**Crystals that contain magnesium: minimum direct gap and formation energy**

Listed below are the minimum direct gap and formation energy of 8 crystals that contain magnesium. All values were obtained from calculations with r2SCAN+rVV10 in the unnamed plane-wave code.

```
crystal     structure  minimum direct gap (eV)  formation energy (eV/atom)
Mg3ZnO4          R-3m                    4.160                       -2.66
Mg2ZnCdO4      P4/mmm                    3.069                       -2.11
MgZnO2         Pmc2_1                    2.625                       -2.28
Mg2ZrTiO6      P4/mmm                    1.853                       -2.75
MgZnSn2O4        P4mm                    1.722                       -1.66
MgHfN2       I4_1/amd                    1.151                       -1.74
MgNb2S4          Pnnm                    1.125                       -1.53
MgZn2Cd3O6       P31m                    0.715                       -1.58
```

The lowest formation energy is obtained for Mg2ZrTiO6, with -2.75 eV/atom, and the highest for MgNb2S4, with -1.53 eV/atom. As a rule, the crystals with the larger minimum direct gap are those with the lower formation energy. An exception is found in Mg2ZnCdO4 and Mg2ZrTiO6: Mg2ZnCdO4 has the larger minimum direct gap of the two (3.069 eV against 1.853 eV), yet its formation energy is higher than that of Mg2ZrTiO6 (-2.11 eV/atom against -2.75 eV/atom). No statement on whether all of these crystals can be made follows from calculations of this kind, and some of them exist only on paper.